## Maximum gap near the Fermi level, change in volume per atom and distance to the site's neighbours of point defects in crystals that contain titanium

I calculated the maximum gap near the Fermi level, change in volume per atom and distance to the site's neighbours of 13 point defects in crystals that contain titanium with PBEsol, running the unnamed code, and set out the values in the table below.

| crystal | crystal structure | defect | max. gap near the Fermi level (eV) | change in volume (%) | mean distance to neighbours (Å) |
|---|---|---|---|---|---|
| TiNiO3 | R-3 | F-doped, cell of 40 atoms | 0.7 | 0.812 | 2.1443 |
| Ti2AlPt2P | R3m | Au-doped, cell of 24 atoms | 0.7 | 1.150 | 2.6149 |
| Ti2Pt2SiGe | P-4m2 | Ir-doped, cell of 24 atoms | 0.8 | -0.046 | 2.5217 |
| Sr3Ti2O7 | I4/mmm | S-doped, cell of 48 atoms | 1.5 | 2.574 | 2.3209 |
| La2TiBiO6 | R3 | Zr-doped, cell of 40 atoms | 1.6 | 1.125 | 2.0286 |
| HfTiN2F2 | Pm | O-doped, cell of 24 atoms | 1.7 | -0.861 | 2.0786 |
| BaSrTi2O6 | Cm | La-doped, cell of 40 atoms | 2.0 | -0.638 | 2.7066 |
| BaTiO3 | Pmm2 | F-doped, +0.8% biaxial strain in the (100) plane, cell of 40 atoms | 2.1 | 0.851 | 2.1518 |
| TiO2 | Pnma | 25% Sb | 2.2 | 6.649 | 2.0471 |
| ZrTiPb2O6 | P4mm | F-doped, cell of 30 atoms | 2.6 | 1.466 | 2.1241 |
| ZrHf2TiO8 | P-42m | Ta-doped, cell of 48 atoms | 3.3 | -0.559 | 2.1528 |
| HfTiO4 | F-43m | Er-doped, cell of 24 atoms | 3.5 | 2.248 | 2.0419 |
| Na4TiP2O9 | Cmme | Mg-doped, cell of 32 atoms | 3.6 | -1.965 | 2.1064 |

The largest change in volume per atom in the table belongs to TiO2 with 25% Sb and the smallest to Mg-doped Na4TiP2O9. I have looked for a pattern linking distance to the site's neighbours and change in volume per atom in these data and found none that is clear. Similar distances to the site's neighbours do not imply similar changes in volume per atom, as TiO2 with 25% Sb and Er-doped HfTiO4 show: 2.0471 Å and 2.0419 Å in distance to the site's neighbours, but 6.649 % and 2.248 % in change in volume per atom.